Computed band gap on the k-point mesh, maximum atomic spin moment, formation energy and volume per atom for crystals that contain oxygen

For 7 crystals that contain oxygen, the band gap on the k-point mesh, maximum atomic spin moment, formation energy and volume per atom were calculated with PBE+U using VASP 6.6.1 and are given below. Zero stands for any gap under 0.1 eV.

```
crystal             gap on the k-point mesh (eV)  max. spin moment of an atom (μB)  formation energy (eV/atom)  volume per atom (Å³)
CrPtO3 (R-3)                                 0.0                              3.10                       -1.32                  11.3
LaMnBO5 (P3_1)                               0.9                              3.01                       -2.77                  12.5
Sr2NbMnO6 (I4/mmm)                           0.3                              3.78                       -2.98                  13.0
Ca5Mn4O12 (P-62m)                            0.4                              4.53                       -2.59                  11.5
Gd2MoGeO8 (I-4)                              2.8                              6.84                       -2.93                  12.7
CaYMn2O6 (Pmn2_1)                            0.0                              3.62                       -2.79                  11.2
RbCrSi3O8 (P-1)                              2.3                              2.90                       -2.93                  14.8
```

Crystals with a larger volume per atom tend to have a lower formation energy. The trend does not hold for Ca5Mn4O12 and CaYMn2O6. Although the volume per atom of Ca5Mn4O12 is larger (11.5 Å³ versus 11.2 Å³), its formation energy, -2.59 eV/atom, is higher than that of CaYMn2O6, -2.79 eV/atom. Although CrPtO3 and CaYMn2O6 share almost the same volume per atom (11.3 Å³, 11.2 Å³), their formation energies differ clearly, at -1.32 eV/atom and -2.79 eV/atom. With -1.32 eV/atom, CrPtO3 shows the highest formation energy. Sr2NbMnO6 shows the lowest, with -2.98 eV/atom.